We calculated the density of states near the Fermi level and Fermi velocity of 8 crystals that contain carbon with HSE06, using VASP 6.6.1, and the results are listed below. Before running these calculations, we relaxed all structures with r2SCAN. Unlike the other columns, the mean atomic mass is taken from the formula and not from the calculations.

| crystal | structure | DOS within 0.2 eV of the Fermi level (states/eV per atom) | mean Fermi velocity (×10⁵ m/s) | mean atomic mass (u) |
|---|---|---|---|---|
| TaWSiC | R3m | 0.591 | 5.10 | 101.22 |
| TiWSiC | R3m | 0.569 | 4.71 | 67.95 |
| TiTaCN | R3m | 0.274 | 7.93 | 63.71 |
| HfTiCN | R3m | 0.239 | 8.11 | 63.09 |
| NbC | WC type | 0.604 | 5.28 | 52.46 |
| TiMoCN | R3m | 0.282 | 6.99 | 42.46 |
| TiMoC2 | R-3m | 0.250 | 6.62 | 41.96 |
| ZrTiCN | R3m | 0.240 | 8.15 | 41.28 |

Crystals with a higher Fermi velocity tend to have a lower density of states near the Fermi level, though not in every case. An example that breaks the pattern: NbC (Fermi velocity 5.28 ×10⁵ m/s, density of states near the Fermi level 0.604 states/eV per atom) and TiWSiC (Fermi velocity 4.71 ×10⁵ m/s, density of states near the Fermi level 0.569 states/eV per atom). Although the Fermi velocity of NbC is higher, its density of states near the Fermi level is higher. The mean Fermi velocity is 7.79 ×10⁵ m/s for the 4 crystals that contain nitrogen and 5.43 ×10⁵ m/s for all others. The highest Fermi velocity in the table belongs to ZrTiCN (8.15 ×10⁵ m/s). The lowest Fermi velocity belongs to TiWSiC (4.71 ×10⁵ m/s).